## Crystals of space group P4/mmm that contain cobalt, computed Poisson's ratio, Debye temperature and maximum zone-centre phonon frequency without LO shift

Calculations with SevenNet-0 in SevenNet were carried out for 13 crystals of space group P4/mmm that contain cobalt. The table gives the resulting Poisson's ratio, Debye temperature and maximum zone-centre phonon frequency without LO shift.

```
crystal   Poisson's ratio  elastic Debye temperature (K)  max. phonon at Γ, no LO shift (cm⁻¹)
Y2Al8Co              0.32                          372.3                                317.63
Fe3CoNi2             0.34                          367.3                                273.26
MnCoNi6              0.34                          407.6                                283.93
TiZn2Co              0.35                          353.9                                234.22
Co6NiPt              0.36                          356.7                                236.91
Co6PdPt              0.36                          302.9                                198.29
Co6WMo               0.36                          401.8                                261.64
Al2CoRh              0.37                          392.3                                350.67
CoCu6Ag              0.37                          282.8                                224.46
TaCo2Ag              0.38                          261.2                                186.03
AlCo2W               0.40                          315.8                                308.22
Hf2CoCu              0.43                          176.3                                146.49
Y2CoSn8              0.43                          130.0                                164.50
```

Al2CoRh shows the highest maximum zone-centre phonon frequency without LO shift, 350.67 cm⁻¹, whereas Hf2CoCu shows the lowest, 146.49 cm⁻¹. Crystals with a higher Debye temperature tend to have a higher maximum zone-centre phonon frequency without LO shift as well. Co6WMo and AlCo2W run against this tendency. Co6WMo has the higher Debye temperature of the two (401.8 K against 315.8 K), yet its maximum zone-centre phonon frequency without LO shift is lower (261.64 cm⁻¹ against 308.22 cm⁻¹).